For 8 single layers, the in-plane Young's modulus and effective electron mass were calculated with PBEsol, using GPAW 26.7.0, and are collected in the table.

```
crystal    in-plane Young's modulus (N/m)  electron mass (mₑ)
SrIBr                                  15                0.66
Sb2Te3                                 58                0.09
Sb2Se3                                 68                0.12
Sb2S3                                  74                0.20
SnBiSbTe4                              75                0.10
BiIO                                   87                0.18
W2MoTe6                                94                0.44
NbSbC2                                132                0.27
```

Within this set, the in-plane Young's modulus and the effective electron mass vary without a clear connection. The effective electron mass is largest for SrIBr and smallest for Sb2Te3, with values of 0.66 mₑ and 0.09 mₑ respectively.